# Germanium-doped crystals that contain carbon, calculated gap between filled and empty levels and change in volume per atom

Listed: 6 germanium-doped crystals that contain carbon, with their gap between filled and empty levels and change in volume per atom from GFN1-xTB calculations in tblite 0.8.0.

```
crystal  crystal structure                      defect  gap between filled and empty levels (eV)  change in volume (%)
SiC7                 P-43m  Ge-doped, cell of 32 atoms                                     3.255                   5.7
C                  diamond  Ge-doped, cell of 54 atoms                                     5.561                   3.9
Si5PbC6                 Cm  Ge-doped, cell of 24 atoms                                     1.704                   0.6
Si5SnC6               P3m1  Ge-doped, cell of 48 atoms                                     2.015                   0.4
Si4SnC5                R3m  Ge-doped, cell of 70 atoms                                     1.830                   0.2
Si3SnC4                R3m  Ge-doped, cell of 32 atoms                                     1.689                  -0.5
```

The largest change in volume per atom belongs to Ge-doped SiC7, at 5.7 %. The smallest belongs to Ge-doped Si3SnC4, at -0.5 %. Change in volume per atom and gap between filled and empty levels mostly rise together: a larger change in volume per atom usually means a larger gap between filled and empty levels. Ge-doped SiC7 and Ge-doped C go against this. Ge-doped SiC7 has the larger change in volume per atom (5.7 % against 3.9 %), yet its gap between filled and empty levels is smaller: 3.255 eV against 5.561 eV. The 3 crystals that contain tin have a mean change in volume per atom of 0.0 %, the others one of 3.4 %.